### Results for crystals of four elements: band gap and effective electron mass

For 7 crystals of four elements, band gap and effective electron mass were calculated with LDA+U in Quantum ESPRESSO 7.5 and are given in the table. The crystal structures had been relaxed with PBEsol beforehand. The mean atomic mass came from the formula, not from the calculations.

```
crystal	band gap (eV)	electron mass (mₑ)	mean atomic mass (u)
TiSnPb2O6 (P4mm)	1.96	0.4	67.70
GaInCu2O4 (P-3m1)	0.88	0.4	46.95
BaSrTi2O6 (I4mm)	2.23	0.7	41.67
ScZnInO4 (R3m)	2.02	0.3	41.31
ScGaCu2O4 (P-3m1)	1.56	0.4	38.22
Be2GaCuS4 (I-42m)	2.34	0.5	34.94
LiZnPO4 (I-4)	4.25	0.5	23.90
```

In most pairs of crystals, the one with the larger band gap had the lower mean atomic mass. The comparison of BaSrTi2O6 with ScGaCu2O4 ran the other way. With 2.23 eV against 1.56 eV, BaSrTi2O6 had the larger band gap, yet its mean atomic mass of 41.67 u was higher than the 38.22 u of ScGaCu2O4. At the top of the range in band gap stood LiZnPO4 with 4.25 eV, and at the bottom GaInCu2O4 with 0.88 eV.